# Results for films with (111) faces: work function and density of states near the Fermi level

This table lists the work function and density of states near the Fermi level of 7 films with (111) faces. All values were calculated with PW91 in GPAW. The structures used here come from an earlier relaxation with PBEsol.

\begin{tabular}{lrrrr}
\hline
crystal & crystal structure & film & work function (eV) & DOS within 0.2 eV of the Fermi level (states/eV per atom) \\
\hline
Co(111) & fcc & 12.0 Å & 5.113 & 0.921 \\
CoSi2(111) & fluorite & 15.3 Å & 5.098 & 0.466 \\
Cu3Au(111) & – & 11 Å, Cu at the surface & 4.924 & 0.365 \\
Ga3Au2Sb(111) & – & 14 Å, Sb at the surface & 4.318 & 0.353 \\
LaB6(111) & Pm-3m & 9.5 Å & 4.083 & 0.085 \\
YSn3(111) & Cu3Au type & 5.4 Å & 3.985 & 0.542 \\
Fe(111) & fcc & 3.9 Å & 3.930 & 1.746 \\
\hline
\end{tabular}

Of all crystals here, Fe(111) has the highest density of states near the Fermi level: 1.746 states/eV per atom. LaB6(111) has the lowest density of states near the Fermi level: 0.085 states/eV per atom. Knowing the density of states near the Fermi level of a crystal in this table does not tell you much about its work function.